## Formation energy, density of states near the Fermi level, volume per atom and density of crystals that contain silicon

Here are 7 crystals that contain silicon with their formation energy, density of states near the Fermi level, volume per atom and density. Every value comes from a PBEsol calculation in the unnamed code.

| crystal | structure | formation energy (eV/atom) | DOS within 0.2 eV of the Fermi level (states/eV per atom) | volume per atom (Å³) | density (g/cm³) |
|---|---|---|---|---|---|
| NiSiC | half-Heusler | 0.79 | 0.29 | 10.434 | 5.2 |
| Co3Si4Ge | R3 | -0.14 | 0.64 | 11.986 | 6.3 |
| NiRu2Si6 | I4/mmm | -0.39 | 0.45 | 14.166 | 5.6 |
| VRuSi4 | P4/mmm | -0.32 | 0.48 | 14.425 | 5.1 |
| ZrHf2NbSi4 | Pmm2 | -0.52 | 0.48 | 16.889 | 8.0 |
| ThRu2Si2 | I4/mmm | -0.96 | 0.49 | 16.907 | 9.6 |
| ZrHfSi2 | Pmn2_1 | -0.96 | 0.24 | 16.978 | 8.0 |

- The highest density belongs to ThRu2Si2, at 9.6 g/cm³, and the lowest density to VRuSi4, at 5.1 g/cm³.
- As the formation energy goes up, the density mostly goes down.
- The trend fails for NiSiC and VRuSi4. NiSiC leads in formation energy, 0.79 eV/atom to -0.32 eV/atom, and yet its density of 5.2 g/cm³ is higher than the 5.1 g/cm³ of VRuSi4.